Screening results: mean nearest-neighbour distance, effective electron mass, density and formation energy for crystals that contain nitrogen

The table below lists the mean nearest-neighbour distance, effective electron mass, density and formation energy of 10 crystals that contain nitrogen, all calculated with LDA in SIESTA.

```json
[
  {"crystal": "Sc3AlB2N6 (Cm)", "mean nearest-neighbour distance (Å)": 1.699, "electron mass (mₑ)": 1.8, "density (g/cm³)": 3.2, "formation energy (eV/atom)": -1.596},
  {"crystal": "MgZn2C3N6 (C2/m)", "mean nearest-neighbour distance (Å)": 1.470, "electron mass (mₑ)": 0.8, "density (g/cm³)": 3.7, "formation energy (eV/atom)": -0.469},
  {"crystal": "Na2SbPN4 (I-4)", "mean nearest-neighbour distance (Å)": 1.884, "electron mass (mₑ)": 0.4, "density (g/cm³)": 4.2, "formation energy (eV/atom)": -0.600},
  {"crystal": "BN (wurtzite)", "mean nearest-neighbour distance (Å)": 1.554, "electron mass (mₑ)": 0.4, "density (g/cm³)": 3.5, "formation energy (eV/atom)": -1.832},
  {"crystal": "AlBN2 (R3m)", "mean nearest-neighbour distance (Å)": 1.635, "electron mass (mₑ)": 0.4, "density (g/cm³)": 3.4, "formation energy (eV/atom)": -1.539},
  {"crystal": "Si3Ge3N8 (Imm2)", "mean nearest-neighbour distance (Å)": 1.852, "electron mass (mₑ)": 0.4, "density (g/cm³)": 5.4, "formation energy (eV/atom)": -0.976},
  {"crystal": "ZrSi3Ge2N8 (C2/m)", "mean nearest-neighbour distance (Å)": 1.854, "electron mass (mₑ)": 0.3, "density (g/cm³)": 5.3, "formation energy (eV/atom)": -1.079},
  {"crystal": "Al6AsN5 (P31m)", "mean nearest-neighbour distance (Å)": 1.925, "electron mass (mₑ)": 0.3, "density (g/cm³)": 3.6, "formation energy (eV/atom)": -1.522},
  {"crystal": "SiGe3Sn2N8 (C2)", "mean nearest-neighbour distance (Å)": 1.841, "electron mass (mₑ)": 0.2, "density (g/cm³)": 5.9, "formation energy (eV/atom)": -0.478},
  {"crystal": "Al3GaIn4N8 (Pm)", "mean nearest-neighbour distance (Å)": 1.959, "electron mass (mₑ)": 0.2, "density (g/cm³)": 5.9, "formation energy (eV/atom)": -0.921}
]
```

Among these crystals, MgZn2C3N6 has the highest formation energy, at -0.469 eV/atom, while BN has the lowest formation energy, at -1.832 eV/atom. As a rule, though not without exceptions, a crystal with a higher formation energy in this table also has a higher density. Not every crystal fits, though. MgZn2C3N6 has a formation energy of -0.469 eV/atom against -0.976 eV/atom for Si3Ge3N8, but its density, at 3.7 g/cm³, is lower than the 5.4 g/cm³ of Si3Ge3N8. Close in formation energy (-0.469 eV/atom and -0.478 eV/atom), MgZn2C3N6 and SiGe3Sn2N8 still end up well apart in density (3.7 g/cm³ and 5.9 g/cm³).